The following table holds 9 crystals that contain molybdenum. For each of them the Young's modulus and Debye temperature were calculated with MACE-MPA-0, and the program used was MACE 0.3.16.

```
crystal         structure  Young's modulus (GPa)  elastic Debye temperature (K)
Li3GaMo2As2O14        P-1                  93.17                          429.8
VMo2N3             Cmc2_1                 406.65                          682.8
VAlMoGe3               Cm                 246.09                          500.4
WMoO6              P4/mmm                 281.60                          616.4
RhMo               P4/mmm                 401.93                          508.6
W2MoTeO12              P1                 173.63                          494.5
ZrMo2N3              C2/m                 195.63                          446.4
VMoN2                R-3m                 241.92                          541.7
TiTaMo2              P2/m                 184.43                          333.2
```

On the whole, the Young's modulus is higher where the Debye temperature is higher, although this is a tendency and not a strict rule. One exception: Li3GaMo2As2O14 has a higher Debye temperature than TiTaMo2 (429.8 K against 333.2 K), while its Young's modulus is lower (93.17 GPa against 184.43 GPa). If we take the 3 crystals that contain oxygen, their Young's modulus averages 182.80 GPa. For the rest of the table the average is 279.44 GPa.